Density and mean nearest-neighbour distance computed for crystals that contain iridium

Listed below are the density and mean nearest-neighbour distance of 8 crystals that contain iridium, as calculated using LDA and the Quantum ESPRESSO 7.5 code. Unlike the other columns, the mean atomic mass is determined by the formula alone and is not a result of the calculations.

| crystal | mean atomic mass (u) | density (g/cm³) | mean nearest-neighbour distance (Å) |
|---|---|---|---|
| IrO2 (rutile) | 74.74 | 12.0 | 1.94 |
| TiIrO3 (R3c) | 57.62 | 9.4 | 1.97 |
| IrAsSe (P2_13) | 115.37 | 11.1 | 2.44 |
| Cr3Co3Ir2 (P-6m2) | 89.65 | 13.4 | 2.46 |
| Al3CoIr2 (P-3m1) | 87.39 | 11.6 | 2.49 |
| TiAlIrRu (P4mm) | 92.03 | 11.3 | 2.58 |
| Pt3Ir (P4/mmm) | 194.37 | 22.2 | 2.71 |
| CaIr2 (cubic Laves) | 141.51 | 13.8 | 2.78 |

The data suggest that the mean atomic mass is generally higher in crystals whose mean nearest-neighbour distance is larger. An exception is Al3CoIr2: its mean nearest-neighbour distance (2.49 Å) is larger than that of IrAsSe (2.44 Å), yet its mean atomic mass (87.39 u) is lower than that of IrAsSe (115.37 u). The largest mean nearest-neighbour distance in the table is that of CaIr2, at 2.78 Å, whereas IrO2, at 1.94 Å, has the smallest.